Each of the 16 point defects in crystals that contain oxygen in the table was calculated with AM05 in VASP 6.6.1, and the columns give the resulting maximum atomic spin moment and maximum gap near the Fermi level. A prior relaxation with PBE provided the crystal structures for these calculations.

| crystal | crystal structure | defect | max. spin moment of an atom (μB) | max. gap near the Fermi level (eV) |
|---|---|---|---|---|
| ZrO2 | Ccce | 25% N, −3.6% biaxial strain in the (110) plane | 0.436 | 2.02 |
| ScInO3 | R3c | Pb-doped, cell of 40 atoms | 0.200 | 1.39 |
| ZnO | wurtzite | N-doped, cell of 36 atoms | 0.259 | 0.58 |
| MgTiB2O6 | R-3 | In-doped, cell of 40 atoms | 0.268 | 2.67 |
| BeSO4 | I-4 | Be vacancy, cell of 29 atoms | 0.280 | 6.30 |
| Al2O3 | R-3c | Si-doped, cell of 40 atoms | 0.348 | 4.37 |
| ScBO3 | R-3c | 16.7% N | 0.527 | 2.43 |
| Y2Si2O7 | C2/m | Y interstitial, cell of 34 atoms | 0.176 | 3.86 |
| CaWO4 | I4_1/a | H interstitial, cell of 25 atoms | 0.753 | 3.38 |
| BaTiO3 | R3m | Ba vacancy, cell of 34 atoms | 0.121 | 2.48 |
| TiO2 | P4_2/mnm | Ag-doped, cell of 48 atoms | 0.305 | 1.10 |
| Mg2GeSnO6 | R3 | Al-doped, cell of 40 atoms | 0.111 | 3.14 |
| LuYAl2O6 | Imm2 | Lu vacancy, cell of 39 atoms | 0.452 | 4.66 |
| HfGeO4 | I4_1/a | Al-doped, cell of 24 atoms | 0.104 | 4.03 |
| GaIn3O6 | R3 | In vacancy (site 2 of 3), cell of 39 atoms | 0.425 | 0.91 |
| MgGeO3 | R-3 | Ag-doped, cell of 40 atoms | 0.411 | 2.13 |

The maximum gap near the Fermi level ranges from 0.58 eV for N-doped ZnO to 6.30 eV for the Be vacancy in BeSO4. In this table, maximum gap near the Fermi level and maximum atomic spin moment show no clear relation.